## Formation energy and mean nearest-neighbour distance for crystals that contain antimony

Calculated formation energy and mean nearest-neighbour distance for 17 crystals that contain antimony are given in the table. The calculations used PBE as implemented in VASP 6.6.1.

```
crystal             formation energy (eV/atom)  mean nearest-neighbour distance (Å)
SbHF2 (P4/mmm)                         −1.3125                                 2.13
LaGaPd2Sb (Pma2)                       −0.8613                                 2.72
Ba2AgSb (Heusler)                      −0.7478                                 3.62
Ba2AlSb (Amm2)                         −0.6274                                 3.23
Al5Sb2As3 (R3m)                        −0.3208                                 2.53
PdSb (P6_3/mmc)                        −0.1689                                 2.68
In3SbAsP (Pm)                          −0.1608                                 2.66
Al2In3Sb4P (R3m)                       −0.1495                                 2.67
Al3GaIn2Sb6 (Cm)                       −0.1399                                 2.72
Al2GaInSb4 (Pm)                        −0.1336                                 2.71
LiTlSnSb2 (P-4m2)                      −0.0827                                 3.00
AlAg6Sb (Pmm2)                         −0.0073                                 2.90
MgSiSb2 (R3m)                           0.0841                                 2.64
In2AuSb2 (P-3m1)                        0.1006                                 3.16
B8BiSb3As4 (I-4m2)                      0.3073                                 2.16
Si2GeSb4 (P2_1/m)                       0.3270                                 2.67
Si3Sb4 (P6_3)                           0.3547                                 2.66
```

At the upper end of the formation energy values is Si3Sb4 with 0.3547 eV/atom. At the lower end is SbHF2 with −1.3125 eV/atom. The mean nearest-neighbour distance and the formation energy vary largely independently of each other in these data. Averaged over the 3 crystals that contain silicon, the formation energy is 0.2553 eV/atom. For the rest of the table the mean is −0.3075 eV/atom.